# Values of band gaps in a set of crystals of space group P-3m1

The table lists the band gaps of 10 crystals of space group P-3m1, calculated with r2SCANh in VASP. All calculations used structures relaxed beforehand with r2SCAN. The listed mean atomic mass derives from composition alone, not from the calculations.

```
crystal     band gap (eV)  mean atomic mass (u)
Mg3Bi2               0.59                    98
SiGe5                0.71                    65
SrCa2As2             2.38                    64
Mg3Sb2               0.95                    63
LaAl2BiO6            3.26                    50
LaLuAl2O6            4.86                    46
Mg3As2               1.84                    45
Sc2Ga3InN6           2.63                    41
LaYAl2O6             5.00                    38
LaScAl2O6            4.86                    33
```

Crystals with a higher mean atomic mass tend to have a smaller band gap. Compared with Mg3As2, LaAl2BiO6 has a higher mean atomic mass (50 u versus 45 u) and yet a larger band gap (3.26 eV versus 1.84 eV). The 4 crystals that contain lanthanum have a mean band gap of 4.50 eV, the others one of 1.52 eV.